The band gaps in this table come from PBE calculations in Quantum ESPRESSO and cover 13 crystals that contain silicon. The crystal structures were relaxed with r2SCAN before these calculations. The mean atomic mass needs no calculation and follows directly from each formula.

```
crystal     structure  mean atomic mass (u)  band gap (eV)
SiGePb2O8         I-4                  53.6            0.0
Si2Ge3Pb2C         Pm                  87.6            0.0
Pd2SiGe          P4mm                  78.4            0.0
ZrHfTi2Si4       Pmm2                  59.7            0.0
W3Si4Ge2         Fmm2                  89.9            0.0
SiGe            P-6m2                  50.4            0.3
CrSi2          P6_222                  36.1            0.4
SiGe             Pmma                  50.4            0.4
SiGe            I-4m2                  50.4            0.5
ZnSiN2           P3m1                  30.4            0.8
SiC5             P3m1                  14.7            1.4
HfTiSi2O8        Pmmm                  34.2            1.6
Cs2SiF6         Fm-3m                  45.3            7.2
```

Mean band gap: 0.2 eV for the 7 crystals that contain germanium, 1.9 eV for all others. As a rule, the larger the band gap, the lower the mean atomic mass, although the trend is not strict. One case against the trend: for Cs2SiF6 the band gap is 7.2 eV and the mean atomic mass is 45.3 u, for ZnSiN2 the band gap is 0.8 eV and the mean atomic mass is 30.4 u. The larger band gap here comes with the higher mean atomic mass.